### Films that contain nitrogen compared by minimum direct gap and surface energy

Listed below are 8 films that contain nitrogen with their minimum direct gap and surface energy, each worked out in GPAW with local orbitals with PBE.

| crystal | crystal structure | film | minimum direct gap (eV) | surface energy (J/m²) |
|---|---|---|---|---|
| Si3N4(0001) | P6_3/m | 5.9 Å | 2.2 | 2.574 |
| AlN(10-10) | P6_3/mmc | 14.3 Å | 1.8 | 1.905 |
| Ge3N4(0001) | P6_3/m | 6.2 Å | 1.0 | 1.843 |
| SiGeN2O(100) | P2_1 | 9.7 Å | 3.0 | 1.606 |
| Ge2N2O(010) | Cmc2_1 | 5.8 Å | 1.6 | 1.443 |
| GeSnN2(010) | Ima2 | 11.7 Å | 1.1 | 1.051 |
| B2AsN(010) | C2/m | 6.5 Å | 0.3 | 0.423 |
| In2AsN(11-20) | P3m1 | 7.9 Å | 0.5 | 0.250 |

On the whole, crystals with a larger minimum direct gap also have a higher surface energy, though not every pair follows this. Not all crystals follow this pattern. The minimum direct gap is larger for SiGeN2O(100) (3.0 eV) than for AlN(10-10) (1.8 eV), whereas the surface energy of SiGeN2O(100) (1.606 J/m²) is lower than that of AlN(10-10) (1.905 J/m²). Comparing Ge2N2O(010) with Ge3N4(0001) gives a further exception. Although Ge2N2O(010) has the larger minimum direct gap of the two (1.6 eV versus 1.0 eV), its surface energy is lower: 1.443 J/m² for Ge2N2O(010) and 1.843 J/m² for Ge3N4(0001). Of all the crystals in the table, SiGeN2O(100) has the largest minimum direct gap at 3.0 eV, while B2AsN(010) has the smallest minimum direct gap at 0.3 eV.